# Minimum direct gap, shear modulus and lattice parameter a of crystals with the half-Heusler structure

The table below lists the minimum direct gap, shear modulus and lattice parameter a of 19 crystals with the half-Heusler structure, all calculated with LDA in GPAW.

| crystal | minimum direct gap (eV) | shear modulus (GPa) | a (Å) |
|---|---|---|---|
| ZrAlAu | 0.460 | 61 | 6.21 |
| HfRhAs | 0.501 | 62 | 5.97 |
| YPtSb | 0.502 | 55 | 6.47 |
| TiAlAu | 0.766 | 62 | 5.99 |
| LuPdSb | 0.843 | 53 | 6.37 |
| ScPtSb | 1.060 | 61 | 6.25 |
| HfNiGe | 1.178 | 95 | 5.74 |
| TiNiSi | 1.246 | 106 | 5.47 |
| HfPdPb | 1.273 | 57 | 6.30 |
| TiNiGe | 1.352 | 96 | 5.54 |
| HfPdSi | 1.429 | 67 | 5.96 |
| TaFeSb | 1.598 | 101 | 5.83 |
| TiCoBi | 1.694 | 64 | 5.89 |
| TiRhSb | 1.699 | 62 | 6.02 |
| TiIrSb | 1.749 | 69 | 6.05 |
| TiRhAs | 1.848 | 61 | 5.79 |
| ZrCoP | 2.035 | 96 | 5.59 |
| HfPtSi | 2.093 | 73 | 6.00 |
| TiCoP | 2.255 | 117 | 5.35 |

On the whole, crystals with a larger lattice parameter a have a lower shear modulus. The tendency is not without exceptions. TiIrSb goes against this: its lattice parameter a is larger than that of TiRhAs (6.05 Å against 5.79 Å), yet its shear modulus is higher (69 GPa against 61 GPa). Averaged over the 3 crystals that contain nickel, the lattice parameter a is 5.58 Å. For the remainder the average is 6.00 Å.